We calculated the effective electron mass and band gap of 10 crystals that contain oxygen with PBE in GPAW. The table reports the results. Before these calculations, the structures were relaxed with PBEsol. No calculation enters the mean atomic mass. It is derived from the formula of each crystal.

```
crystal,structure,electron mass (mₑ),mean atomic mass (u),band gap (eV)
LaAl2BiO6,I-42m,0.30,49.78,2.584
BaSrCd2As4O14,P1,0.38,44.25,2.664
HfGeO4,I4_1/a,0.75,52.52,4.272
Na2TaNbO6,P4/m,0.43,41.58,1.993
TiCO4,P6_3mc,2.84,20.65,3.572
Ba3ZrPb2O9,P-3m1,0.22,70.77,1.097
Cs2PbO3,Cmcm,0.47,86.84,1.665
AlNO4,P3_221,0.56,17.50,5.659
Zn3CdO4,Pm,0.09,46.57,0.350
SiCO4,C2,3.54,17.35,4.757
```

Among these crystals, AlNO4 reaches the largest band gap. The crystal with the smallest band gap is Zn3CdO4. On the whole, the crystals with the larger band gap are also those with the larger effective electron mass. One exception is LaAl2BiO6. Its band gap of 2.584 eV exceeds the 1.665 eV of Cs2PbO3, but its effective electron mass (0.30 mₑ) is smaller than that of Cs2PbO3 (0.47 mₑ). The comparison of AlNO4 and TiCO4 likewise runs against the tendency. AlNO4 has a band gap of 5.659 eV, which is larger than the 3.572 eV of TiCO4. Its effective electron mass of 0.56 mₑ is nevertheless smaller than the 2.84 mₑ of TiCO4.